## Crystals that contain phosphorus: density and formation energy

This table gathers 6 crystals that contain phosphorus and gives the density and formation energy of each, as r2SCAN+rVV10 predicts them in the unnamed code.

| crystal | structure | density (g/cm³) | formation energy (eV/atom) |
|---|---|---|---|
| LuPO4 | I4_1/amd | 6.58 | −3.32 |
| BaPbPCl | Pmm2 | 5.44 | −1.21 |
| InPO4 | I4_1/amd | 5.33 | −2.28 |
| GaIn6P7 | R3 | 4.70 | −0.37 |
| YPO4 | I4_1/amd | 4.29 | −3.36 |
| ScPO4 | I4_1/amd | 3.72 | −3.23 |

The highest density belongs to LuPO4 (6.58 g/cm³) and the lowest to ScPO4 (3.72 g/cm³). Knowing the density of a crystal here tells us little about its formation energy.